Calculated values of formation energy and Fermi velocity, crystals that contain molybdenum

This table collects calculated formation energy and Fermi velocity for 7 crystals that contain molybdenum. The calculations used HSE06 and were carried out in the unnamed code.

| crystal | structure | formation energy (eV/atom) | mean Fermi velocity (×10⁵ m/s) |
|---|---|---|---|
| NbMo | CsCl type | -0.14 | 9.51 |
| TaMo | CsCl type | -0.21 | 8.18 |
| WMoN2 | P-6m2 | -0.15 | 7.61 |
| WMo | CsCl type | -0.01 | 6.60 |
| NbMoN2 | P-6m2 | -0.74 | 5.56 |
| TaMoN2 | P-6m2 | -0.71 | 5.35 |
| VMoN2 | P-6m2 | -0.80 | 5.26 |

Across the table, WMo is at the top end of the formation energy range with -0.01 eV/atom, and VMoN2 is at the bottom end with -0.80 eV/atom. The formation energy mostly increases along with the Fermi velocity, with some exceptions. Compare TaMo and WMo: the Fermi velocity is 8.18 ×10⁵ m/s for TaMo and 6.60 ×10⁵ m/s for WMo, so TaMo has the higher Fermi velocity. Its formation energy is nevertheless lower, at -0.21 eV/atom against -0.01 eV/atom. The 4 crystals that contain nitrogen have a mean formation energy of -0.60 eV/atom, against -0.12 eV/atom for the others. Replacing one element by the next heavier one in its group raises the formation energy at every step: VMoN2 -0.80 eV/atom, NbMoN2 -0.74 eV/atom, TaMoN2 -0.71 eV/atom.